Screening films that contain vanadium by work function, mean nearest-neighbour distance, maximum atomic spin moment and surface energy

Here we give the work function, mean nearest-neighbour distance, maximum atomic spin moment and surface energy for 12 films that contain vanadium. These are calculated values, obtained with PBEsol in Quantum ESPRESSO.

| crystal | crystal structure | film | work function (eV) | mean nearest-neighbour distance (Å) | max. spin moment of an atom (μB) | surface energy (J/m²) |
|---|---|---|---|---|---|---|
| TiVO4(100) | Cmmm | 9.7 Å | 5.91 | 1.852 | 0.728 | 0.736 |
| V2O3(0001) | R-3c | 7.1 Å | 3.27 | 1.856 | 1.275 | 1.870 |
| VGeO4(100) | Cmmm | 12.7 Å | 6.25 | 1.828 | 0.720 | 0.787 |
| V2FeRu(110) | P4/mmm | 8.3 Å | 4.75 | 2.413 | 1.193 | 2.724 |
| VF2(001) | rutile | 8.1 Å | 2.45 | 2.010 | 2.212 | 1.091 |
| VSe(10-10) | NiAs type | 12.7 Å | 4.58 | 2.499 | 1.750 | 0.809 |
| VAlO3(0001) | R-3 | 4.5 Å | 3.43 | 1.819 | 1.247 | 1.663 |
| VSi2(0001) | P6_222 | 8.5 Å | 4.20 | 2.465 | 0.833 | 2.381 |
| NbVSe4(100) | Cmmm | 4.3 Å | 5.10 | 2.455 | 0.169 | 0.729 |
| VPd3(100) | I4/mmm | 3.8 Å | 4.97 | 2.511 | 1.120 | 2.099 |
| TaVN2(11-20) | P-6m2 | 5.7 Å | 4.22 | 1.992 | 0.480 | 3.254 |
| VNiSi(110) | half-Heusler | 9.6 Å | 4.78 | 2.298 | 0.002 | 2.182 |

VF2(001) and VGeO4(100) mark the lower and upper limits of the work function, with 2.45 eV and 6.25 eV respectively. Sorting the table by work function shows the maximum atomic spin moment mostly decreasing as the work function increases. VPd3(100) goes against the trend when set beside TaVN2(11-20). Its work function is larger, 4.97 eV against 4.22 eV, while its maximum atomic spin moment is larger, 1.120 μB against 0.480 μB. V2FeRu(110) and VNiSi(110) have nearly the same work function (4.75 eV and 4.78 eV), but their maximum atomic spin moment differs clearly: 1.193 μB against 0.002 μB.